Density and volume per atom across crystals with the Heusler structure

I ran 17 crystals with the Heusler structure through VASP 6.6.1 at the LDA level. The table gives their density and volume per atom. The mean atomic mass follows from the formula alone. The calculations don't give it.

\begin{tabular}{lrrr}
\hline
crystal & density (g/cm³) & mean atomic mass (u) & volume per atom (Å³) \\
\hline
LaInCu2 & 8.39 & 95.2 & 18.8 \\
Sc2AlAg & 4.95 & 56.2 & 18.8 \\
NaLi2Sb & 3.56 & 39.7 & 18.5 \\
Sc2AlCu & 4.29 & 45.1 & 17.5 \\
AuPd2Bi & 14.83 & 154.7 & 17.3 \\
AuHgPd2 & 15.82 & 152.6 & 16.0 \\
InAuPd2 & 13.67 & 131.2 & 15.9 \\
LiGa2Au & 9.45 & 85.8 & 15.1 \\
NbAlOs2 & 14.22 & 125.1 & 14.6 \\
NbAlRu2 & 9.47 & 80.5 & 14.1 \\
LiAl2Pd & 5.15 & 41.8 & 13.5 \\
Al2NiAg & 6.84 & 55.1 & 13.4 \\
LiGa2Ir & 10.58 & 84.7 & 13.3 \\
Al2CuIr & 9.87 & 77.4 & 13.0 \\
LiGa2Co & 7.30 & 51.3 & 11.7 \\
ZnNi2Ge & 9.27 & 63.8 & 11.4 \\
LiCo2Ge & 7.95 & 49.4 & 10.3 \\
\hline
\end{tabular}

There is a rough trend. A higher density mostly comes with a higher mean atomic mass. Al2CuIr and LaInCu2 go against this. Al2CuIr has the higher density of the two (9.87 g/cm³ against 8.39 g/cm³), but its mean atomic mass is lower: 77.4 u against 95.2 u. The atoms of LaInCu2 are heavier, but LaInCu2 is still less dense than Al2CuIr. Each atom takes more room, 18.8 Å³ against 13.0 Å³. That explains it. Another case is LiCo2Ge against Sc2AlAg. With 7.95 g/cm³ against 4.95 g/cm³, LiCo2Ge has the higher density. Even so, its mean atomic mass is lower: 49.4 u for LiCo2Ge and 56.2 u for Sc2AlAg. Each atom in Sc2AlAg takes up 18.8 Å³, in LiCo2Ge only 10.3 Å³. So Sc2AlAg is less dense, although its atoms are heavier. The density ranges from 3.56 g/cm³ for NaLi2Sb to 15.82 g/cm³ for AuHgPd2.

Measured volumes are usually a little larger than those from LDA. So the densities here are likely a little high.